Computed band gap, longitudinal speed of sound, Young's modulus and transverse speed of sound across crystals that contain mercury

Here are 10 crystals that contain mercury, with their band gap, longitudinal speed of sound, Young's modulus and transverse speed of sound as calculated with r2SCAN using GPAW.

```
crystal        structure  band gap (eV)  longitudinal speed of sound (km/s)  Young's modulus (GPa)  transverse speed of sound (km/s)
Na2HgSnSe3S           Cm           0.82                                2.64                   17.9                             1.161
HgS               P3_221           1.76                                2.14                   30.5                             1.263
Hg2TeSe              R3m           0.00                                2.81                   34.9                             1.286
Hg4SeS3            P-43m           0.00                                3.13                   36.7                             1.329
HgCdTe2             P3m1           0.28                                2.96                   37.0                             1.433
HgS          zinc blende           0.00                                3.22                   38.5                             1.375
HgZnTe2            P-4m2           0.55                                3.19                   49.1                             1.655
Zn2HgTe2Se         I-4m2           0.68                                3.49                   55.7                             1.812
HgCdTe2           P4/mmm           0.00                                3.13                   57.2                             1.611
ZnHgS2            P6_3mc           0.84                                3.98                   61.0                             1.934
```

By and large, the higher the transverse speed of sound, the higher the longitudinal speed of sound. The tendency has exceptions, among them HgCdTe2 (P4/mmm) and HgS (zinc blende). Although the transverse speed of sound of HgCdTe2 (P4/mmm) is higher, at 1.611 km/s against 1.375 km/s, its longitudinal speed of sound is lower: 3.13 km/s against 3.22 km/s. Looking at longitudinal speed of sound alone, ZnHgS2 leads with 3.98 km/s, and HgS (P3_221) trails with 2.14 km/s. On average, the longitudinal speed of sound comes to 3.55 km/s for the 3 crystals that contain zinc, and to 2.86 km/s for the rest.